This brief records the elastic constant C44 and lattice parameter a calculated for 12 crystals of space group P3m1 that contain nitrogen. All values came from MACE-MPA-0+D3(BJ) calculations run in MACE 0.3.16.

| crystal | C44 (GPa) | a (Å) |
|---|---|---|
| Ga6As5N | 27.5 | 3.89 |
| YScInN3 | 97.1 | 3.34 |
| AlBN2 | 101.7 | 2.85 |
| AlGaPN | 36.3 | 3.52 |
| YScAlN3 | 126.9 | 3.19 |
| GaAlN2 | 91.7 | 3.14 |
| YAlN2 | 28.6 | 3.43 |
| InAlN2 | 61.2 | 3.29 |
| ScAlInN3 | 111.8 | 3.13 |
| AlGa2N3 | 88.7 | 3.15 |
| ScInN2 | 42.3 | 3.53 |
| Ga2BiN3 | 12.7 | 3.29 |

The elastic constant C44 mostly fell as the lattice parameter a rose across the table. Against this, ScInN2 had a larger lattice parameter a than Ga2BiN3 (3.53 Å and 3.29 Å), while its elastic constant C44 was higher (42.3 GPa and 12.7 GPa). Averaged over the 4 crystals that contain scandium, the elastic constant C44 was 94.5 GPa, against 56.1 GPa for the rest.